The table lists volume per atom, formation energy and band gap for 12 crystals that contain sodium, calculated with r2SCAN in the unnamed plane-wave code.

| crystal | structure | volume per atom (Å³) | formation energy (eV/atom) | band gap (eV) |
|---|---|---|---|---|
| Na5BrCl4 | I4/mmm | 22.95 | -2.0500 | 5.56 |
| NaSr2Ta3O10 | P4/mmm | 14.50 | -3.1120 | 2.61 |
| NaLaZrTiO6 | P2/m | 12.63 | -3.3504 | 2.45 |
| KNa2AuO2 | I4mm | 18.15 | -1.1878 | 2.44 |
| NaLaTi2O6 | P4/mmm | 11.67 | -3.3302 | 2.40 |
| NaH2N | Fddd | 11.25 | -0.4141 | 2.40 |
| CsNaTe | P4/nmm | 44.07 | -0.9255 | 1.76 |
| NaCuO | I4/mmm | 14.88 | -1.1015 | 1.67 |
| NaMoSO | R3m | 13.63 | -1.2399 | 0.00 |
| NaCo4Sb12 | Im-3 | 22.28 | -0.1615 | 0.00 |
| NaEuInHg | P4/nmm | 27.39 | -0.4064 | 0.00 |
| NaSb | P6_3/mmc | 36.62 | 0.2727 | 0.00 |

Compare KNa2AuO2 and NaLaTi2O6. Their band gaps are nearly equal (2.44 eV against 2.40 eV), yet the formation energy of KNa2AuO2 is -1.1878 eV/atom and that of NaLaTi2O6 is -3.3302 eV/atom. In most pairs, the crystal with the larger band gap has the lower formation energy. The tendency does not hold for NaH2N and NaMoSO. The band gap of NaH2N is larger, at 2.40 eV against 0.00 eV, but its formation energy is higher: -0.4141 eV/atom against -1.2399 eV/atom.